I ran r2SCAN calculations in VASP for 9 point defects in crystals that contain oxygen and collected their gap between filled and empty levels, outward shift of the neighbours and defect formation energy in the table below.

```json
[
  {"crystal": "Si3GeO8", "crystal structure": "Cmmm", "defect": "Si vacancy (site 2 of 2), cell of 23 atoms", "gap between filled and empty levels (eV)": 0.0, "mean outward shift of neighbours (Å)": 0.1, "defect formation energy (eV)": 15.050},
  {"crystal": "ZrHfTi2O8", "crystal structure": "P2", "defect": "O vacancy (site 2 of 4), cell of 23 atoms", "gap between filled and empty levels (eV)": 0.5, "mean outward shift of neighbours (Å)": -0.1, "defect formation energy (eV)": 6.265},
  {"crystal": "CaCO3", "crystal structure": "R-3c", "defect": "O vacancy, cell of 39 atoms", "gap between filled and empty levels (eV)": 3.7, "mean outward shift of neighbours (Å)": -0.3, "defect formation energy (eV)": 5.009},
  {"crystal": "SiGeO4", "crystal structure": "P2_1/c", "defect": "O vacancy (next to 1 Ge and 2 Si), cell of 35 atoms", "gap between filled and empty levels (eV)": 3.4, "mean outward shift of neighbours (Å)": 0.0, "defect formation energy (eV)": 5.755},
  {"crystal": "LaYO3", "crystal structure": "P2/m", "defect": "La vacancy, cell of 29 atoms", "gap between filled and empty levels (eV)": 0.8, "mean outward shift of neighbours (Å)": 0.4, "defect formation energy (eV)": 11.908},
  {"crystal": "ZrHfTiGeO8", "crystal structure": "I-4", "defect": "O vacancy (next to 1 Ge), cell of 23 atoms", "gap between filled and empty levels (eV)": 2.3, "mean outward shift of neighbours (Å)": -0.3, "defect formation energy (eV)": 4.275},
  {"crystal": "YTaO4", "crystal structure": "I-4m2", "defect": "O vacancy (next to 1 Ta and 2 Y), cell of 29 atoms", "gap between filled and empty levels (eV)": 0.0, "mean outward shift of neighbours (Å)": 0.0, "defect formation energy (eV)": 6.799},
  {"crystal": "Mg2Zn2CdO5", "crystal structure": "R3m", "defect": "Cd-on-Zn antisite (site 1 of 2), cell of 30 atoms", "gap between filled and empty levels (eV)": 1.0, "mean outward shift of neighbours (Å)": 0.2, "defect formation energy (eV)": 1.105},
  {"crystal": "Mg3ZnS3O", "crystal structure": "Amm2", "defect": "Mg vacancy (next to 2 O), cell of 31 atoms", "gap between filled and empty levels (eV)": 0.0, "mean outward shift of neighbours (Å)": 0.5, "defect formation energy (eV)": 5.789}
]
```

Crystals with a higher defect formation energy tend to have a smaller gap between filled and empty levels, though not in every case. An example against the trend: the La vacancy in LaYO3 has a higher defect formation energy than the Mg vacancy in Mg3ZnS3O, 11.908 eV compared with 5.789 eV, and still a larger gap between filled and empty levels, 0.8 eV compared with 0.0 eV. The Si vacancy in Si3GeO8 has the highest defect formation energy in the table, at 15.050 eV, and the Cd-on-Zn antisite in Mg2Zn2CdO5 the lowest defect formation energy, at 1.105 eV.